# Properties of crystals that contain oxygen: band gap and formation energy

For 9 crystals that contain oxygen, the band gap and formation energy were calculated with PBE, using SIESTA 5.4.2, and are collected in the table. Values of mean atomic mass are taken from the formula and were not calculated.

```
crystal,structure,band gap (eV),mean atomic mass (u),formation energy (eV/atom)
Ba3HfTi2O9,P4mm,1.732,55,-3.3137
Ba3ZrNbSnO9,Amm2,0.000,57,-2.8467
Sr2TaSnO6,P4/mmm,0.000,57,-2.5562
TiNbW2O8,Pmmm,0.000,53,-2.3196
Ba2FeSnO6,Cmmm,0.000,55,-2.0778
HfZnIn2O6,R-3,2.156,57,-2.0380
Al2TlCuO4,P-6m2,0.000,48,-1.9755
ZnCoO2,P3m1,0.000,39,-1.0681
SnSeO5,Pnma,0.000,40,-0.4146
```

SnSeO5 shows the highest formation energy of the table and Ba3HfTi2O9 the lowest. Where the mean atomic mass is higher, the formation energy is usually lower. An exception is seen for HfZnIn2O6 and Ba3HfTi2O9: HfZnIn2O6 has the higher mean atomic mass of the two (57 u against 55 u), yet its formation energy is higher (−2.0380 eV/atom against −3.3137 eV/atom). The mean formation energy is −2.7461 eV/atom for the 3 crystals that contain barium and −1.7287 eV/atom for all others.